Table of densities of states at the Fermi level for crystals that contain niobium

The table below lists the densities of states at the Fermi level of 12 crystals that contain niobium, calculated with PBE in CP2K 2026.2. All structures were first relaxed with PBEsol and then used unchanged in the calculations. Unlike the other columns, the mean atomic mass requires no calculation, as it is fixed by the formula.

```
crystal	structure	DOS at the Fermi level (states/eV per atom)	mean atomic mass (u)
TiNbO4	Cmmm	0.639	34
SrSc2NbO6	R32	0.596	37
Sc2NbPbO6	R32	0.608	49
BaSrNb2O6	P4/mmm	0.247	51
ZrNbCN	P4/mmm	0.347	53
NbMo3N4	P-6m2	0.323	55
NbMnGaCo	F-43m	0.084	69
HfNbPb2O6	P4/mmm	0.401	78
NbMnInCo	F-43m	0.193	80
NbPb2BiO6	P4/mmm	0.188	81
NbMnTlCo	F-43m	1.387	103
NbW2Mo2	Fmmm	0.474	130
```

NbMnTlCo tops the table for density of states at the Fermi level with 1.387 states/eV per atom, while NbMnGaCo comes last with 0.084 states/eV per atom. The density of states at the Fermi level does not appear to follow the mean atomic mass in any consistent way here. In the series NbMnGaCo 0.084 states/eV per atom, NbMnInCo 0.193 states/eV per atom, NbMnTlCo 1.387 states/eV per atom, where only one element changes down a group, the density of states at the Fermi level rises at every step.